Computed densities of states near the Fermi level for a set of crystals of space group P3m1

Below we give the densities of states near the Fermi level for 15 crystals of space group P3m1, as calculated with LDA in SIESTA 5.4.2. A preceding relaxation with rVV10 provides the crystal structures used here. The mean atomic mass does not come from the calculations but follows directly from the formula.

| crystal | DOS within 0.2 eV of the Fermi level (states/eV per atom) | mean atomic mass (u) |
|---|---|---|
| NbSnTe4 | 0.882 | 120 |
| MoSnTe4 | 0.770 | 121 |
| WSnTe4 | 0.714 | 135 |
| V3GeSnC3 | 0.705 | 48 |
| TiSnTe4 | 0.615 | 113 |
| Ti3GeSnC3 | 0.595 | 46 |
| TaSi2SnC2 | 0.556 | 63 |
| Cd2FeBr5Cl | 0.519 | 80 |
| FeNi2Br5Cl | 0.497 | 68 |
| Nb3GeSnC3 | 0.496 | 63 |
| TiSi2SnC2 | 0.491 | 41 |
| Mg2FeBr5Cl | 0.433 | 60 |
| Si2GeSnC2 | 0.324 | 45 |
| TaSi4Ge2C3 | 0.299 | 47 |
| Si3GeSnC3 | 0.224 | 39 |

The highest density of states near the Fermi level belongs to NbSnTe4 (0.882 states/eV per atom) and the lowest density of states near the Fermi level to Si3GeSnC3 (0.224 states/eV per atom). A higher density of states near the Fermi level mostly goes with a higher mean atomic mass in this set.

V3GeSnC3 and Cd2FeBr5Cl illustrate a departure: the density of states near the Fermi level is 0.705 states/eV per atom for V3GeSnC3 and 0.519 states/eV per atom for Cd2FeBr5Cl, but the mean atomic mass of V3GeSnC3 (48 u) is lower than that of Cd2FeBr5Cl (80 u). We find a further counterexample in Ti3GeSnC3 and Nb3GeSnC3. With 0.595 states/eV per atom, Ti3GeSnC3 has the higher density of states near the Fermi level, while Nb3GeSnC3 reaches 0.496 states/eV per atom. The mean atomic mass of Ti3GeSnC3, however, is lower, at 46 u compared with 63 u for Nb3GeSnC3. The 4 crystals that contain tellurium have a mean density of states near the Fermi level of 0.745 states/eV per atom, and the remaining ones a mean density of states near the Fermi level of 0.467 states/eV per atom.